**Ionisation energy and electron affinity of films that contain germanium**

Calculations with revPBE, performed in SIESTA 5.4.2, provide the ionisation energy and electron affinity of the 11 films that contain germanium gathered in the following table. Structural relaxation had been carried out beforehand with PBEsol, and these structures were used without change.

```
crystal          crystal structure             film  ionisation energy (eV)  electron affinity (eV)
TiGe2O6(001)                    C2           11.6 Å                    8.09                   4.601
MgGeO3(100)                   C2/m           12.4 Å                    7.64                   4.510
SiGeO4(001)                P-42_1m           11.2 Å                    6.14                   5.243
CdGeP2(110)                  I-42d            8.1 Å                    5.12                   4.214
Si2Ge3Sn(11-20)               P3m1  4.1 Å, H-capped                    4.86                   2.660
Si2GeC(100)                 Pmn2_1           10.1 Å                    4.68                   4.384
ZnBeGeSnP4(100)                I-4           10.8 Å                    4.63                   4.576
Si4GeC3(010)                    Cm            8.0 Å                    4.63                   4.059
GeTe(11-20)                    R3m           12.5 Å                    4.44                   3.812
Si3Ge(010)                      Cc  6.7 Å, H-capped                    4.19                   3.541
Ge2Sb2Te5(010)                  Cm            6.0 Å                    4.10                   3.623
```

A higher ionisation energy generally goes along with a larger electron affinity in this set. Not every pair follows this pattern. Although CdGeP2(110) has a higher ionisation energy than ZnBeGeSnP4(100), 5.12 eV versus 4.63 eV, its electron affinity of 4.214 eV is smaller than that of ZnBeGeSnP4(100), which is 4.576 eV. In terms of electron affinity, the table spans from Si2Ge3Sn(11-20), at 2.660 eV, up to SiGeO4(001), at 5.243 eV.